### Films that contain silicon compared by net spin moment per atom, work function and density of states near the Fermi level

This section collects net spin moment per atom, work function and density of states near the Fermi level for 14 films that contain silicon. The values are results of PBE calculations carried out with SIESTA. Before these calculations, all structures were relaxed with PBEsol.

| crystal | crystal structure | film | net moment per atom (μB) | work function (eV) | DOS within 0.2 eV of the Fermi level (states/eV per atom) |
|---|---|---|---|---|---|
| CoRuSi2(001) | P2_1 | 13.7 Å | 0.07 | 4.405 | 0.51 |
| CoNiSi2(110) | Pmm2 | 8.6 Å | 0.00 | 4.752 | 0.56 |
| Mn2SiGe(100) | P2_1 | 13.7 Å | 0.73 | 4.096 | 0.64 |
| Co2Pd4Si3(010) | Amm2 | 5.2 Å | 0.18 | 4.582 | 0.71 |
| Fe2NiSi(110) | F-43m | 5.9 Å | 1.21 | 4.578 | 0.74 |
| CrFeSi2(001) | P2_1 | 13.5 Å | 0.34 | 4.436 | 0.76 |
| FeMoSi2(100) | P2_1 | 9.3 Å | 0.28 | 3.645 | 0.80 |
| YMnSi(100) | P4/nmm | 9.7 Å | 0.67 | 3.105 | 0.81 |
| MnCoSi(001) | Pnma | 6.8 Å | 1.25 | 4.013 | 0.83 |
| LaMn2Si2(101) | I4/mmm | 3.7 Å | 1.20 | 4.497 | 0.84 |
| MnCo2Si(110) | Heusler | 3.9 Å | 1.14 | 4.446 | 0.88 |
| Fe3Si(110) | Fm-3m | 5.9 Å | 1.57 | 4.602 | 0.91 |
| CsFe2SiAs(100) | I4mm | 3.7 Å | 0.86 | 3.784 | 1.06 |
| Mn2RuSi(110) | F-43m | 4.0 Å | 1.57 | 4.377 | 1.09 |

The 6 crystals that contain manganese have a mean net spin moment per atom of 1.09 μB, the others one of 0.56 μB. When the crystals are compared pairwise, the one with the larger net spin moment per atom mostly has the higher density of states near the Fermi level too. Not every pair follows the rule. For MnCoSi(001) the net spin moment per atom is 1.25 μB and for CsFe2SiAs(100) it is 0.86 μB, yet the density of states near the Fermi level of MnCoSi(001) (0.83 states/eV per atom) is lower than that of CsFe2SiAs(100) (1.06 states/eV per atom).